# Crystals of space group Pm that contain silicon: calculated densities of states near the Fermi level

Calculated values of the densities of states near the Fermi level are presented for 10 crystals of space group Pm that contain silicon. The calculations were carried out with Quantum ESPRESSO 7.5 at the AM05 level. The crystal structures had previously been relaxed with PBE. Unlike the other columns, the mean atomic mass is determined by the formula and not by calculation.

| crystal | mean atomic mass (u) | DOS within 0.2 eV of the Fermi level (states/eV per atom) |
|---|---|---|
| CoPt2IrSi4 | 94.21 | 0.193 |
| Ir4Si3Ge | 115.72 | 0.479 |
| NiAu2PtSi4 | 95.01 | 0.288 |
| NiPd2PtSi4 | 72.37 | 0.302 |
| NiPt3Si2Ge2 | 105.67 | 0.297 |
| NiPtSiGe | 88.62 | 0.271 |
| NiPt3Si4 | 94.53 | 0.279 |
| Pt4Si3Ge | 117.15 | 0.245 |
| CoNiPt2Si4 | 77.52 | 0.286 |
| PdPtSiGe | 100.55 | 0.262 |

Comparison of the mean atomic mass with the density of states near the Fermi level reveals no consistent trend across these crystals. Despite an almost identical mean atomic mass, at 115.72 u for Ir4Si3Ge and 117.15 u for Pt4Si3Ge, the two crystals differ markedly in density of states near the Fermi level: 0.479 states/eV per atom against 0.245 states/eV per atom. Across the table, the density of states near the Fermi level spans from 0.193 states/eV per atom in CoPt2IrSi4 up to 0.479 states/eV per atom in Ir4Si3Ge.